### Calculated mean nearest-neighbour distance, work function and density of states near the Fermi level for films that contain silicon

This brief covers 9 films that contain silicon. The mean nearest-neighbour distance, work function and density of states near the Fermi level in the table come from my PBEsol calculations in GPAW.

| crystal | crystal structure | film | mean nearest-neighbour distance (Å) | work function (eV) | DOS within 0.2 eV of the Fermi level (states/eV per atom) |
|---|---|---|---|---|---|
| NiRuSi4(101) | P4/mmm | 6.4 Å | 2.3123 | 5.065 | 0.418 |
| SrSiP(001) | – | 9 Å, Si at the surface | 2.4007 | 4.811 | 0.539 |
| MnCoSi(010) | Pnma | 3.6 Å | 2.3424 | 4.600 | 0.834 |
| NiSi(010) | Pmmn | 9.8 Å | 2.3134 | 4.980 | 0.357 |
| Mn2SiGe(100) | P2_1 | 13.7 Å | 2.3396 | 4.367 | 0.631 |
| CaAlSi(11-20) | P-6m2 | 8.4 Å | 2.6687 | 4.175 | 0.548 |
| ScNbSi4(110) | F222 | 6.4 Å | 2.4718 | 4.077 | 0.682 |
| ZrHfCo4Si4(010) | C2/m | 3.7 Å | 2.3098 | 4.739 | 0.927 |
| ZrHfSiGe(100) | Pmn2_1 | 7.6 Å | 2.5761 | 3.617 | 0.492 |

On the whole, a larger mean nearest-neighbour distance mostly comes with a smaller work function here. SrSiP(001) and Mn2SiGe(100) do not fit the tendency. With 2.4007 Å against 2.3396 Å, SrSiP(001) has the larger mean nearest-neighbour distance, while its work function of 4.811 eV is larger than the 4.367 eV of Mn2SiGe(100). For mean nearest-neighbour distance, the range runs from 2.3098 Å for ZrHfCo4Si4(010) up to 2.6687 Å for CaAlSi(11-20).